Below, 14 crystals of space group Fm-3m that contain lithium are compared by their band gap, Debye temperature, Poisson's ratio and shear modulus, each calculated with PBEsol as implemented in VASP 6.6.1.

```
crystal     band gap (eV)  elastic Debye temperature (K)  Poisson's ratio  shear modulus (GPa)
Cs2LiBiCl6          3.538                         183.46           0.2814                   12
LiPt7               0.000                         301.08           0.3352                   95
LiSbF6              4.831                         297.13           0.2849                   16
LiPd7               0.000                         320.45           0.3498                   59
BaCaLi2H6           1.725                         592.46           0.1071                   49
CsLiTa2O6           2.041                         560.94           0.2484                  122
RbLiTa2O6           2.127                         583.97           0.2512                  122
Li3In               0.000                         282.34           0.2514                   16
SrLi3               0.000                         114.85           0.4387                    2
LiAg7               0.000                         256.36           0.3398                   37
Ba3Li               0.000                          89.72           0.2563                    4
NaLiTa2O6           2.259                         592.86           0.2715                  113
KLiTa2O6            2.177                         602.73           0.2571                  120
Cs2LiGaCl6          2.579                         213.47           0.2773                   13
```

No obvious connection between the Debye temperature and the band gap emerges from these values. A close match in Debye temperature does not guarantee a similar band gap. For LiPt7 and LiSbF6, the Debye temperature is 301.08 K and 297.13 K, while the band gap is 0.000 eV and 4.831 eV. Whether each of these crystals can be made is not something calculations like these reveal. Some of them exist only on paper.